# The band gap, net spin moment per atom, mean nearest-neighbour distance and energy above the bulk of single layers

Here are 13 single layers, each with its band gap, net spin moment per atom, mean nearest-neighbour distance and energy above the bulk as calculated by rev-vdW-DF2. The calculations were run in VASP.

```
crystal,band gap (eV),net moment per atom (μB),mean nearest-neighbour distance (Å),energy above the bulk (J/m²)
MnNiI2Cl2,0.00,1.15,2.558,0.242
CrTeSe,0.00,0.79,2.541,0.439
MnCl2,1.53,1.67,2.531,0.207
MnPS3,0.00,1.00,2.155,0.287
NbCrTe4,0.00,0.39,2.719,0.388
Fe2NiSe3,0.00,0.00,2.288,0.420
LiFeI4,0.00,0.74,2.773,0.254
FeBi2Se4,0.00,0.57,2.765,0.306
MnCdCl4,1.89,0.83,2.559,0.200
VFe2Se4,0.00,0.89,2.457,0.407
MnSnP2S6,1.11,0.50,2.191,0.264
MnSeS,0.00,0.90,2.360,0.349
MoSn2S6,0.00,0.10,2.485,0.338
```

Of all the crystals in the table, CrTeSe has the highest energy above the bulk, at 0.439 J/m², and MnCdCl4 has the lowest, at 0.200 J/m². The energy above the bulk and the band gap are broadly linked in an inverse way, in that crystals with a higher energy above the bulk mostly show a smaller band gap. The tendency does not hold everywhere. Compared with MnNiI2Cl2, MnSnP2S6 has a higher energy above the bulk (0.264 J/m² against 0.242 J/m²) but a larger band gap (1.11 eV against 0.00 eV). Of the crystals in the table, 3 contain chlorine. Their mean energy above the bulk is 0.216 J/m², against 0.345 J/m² for the others.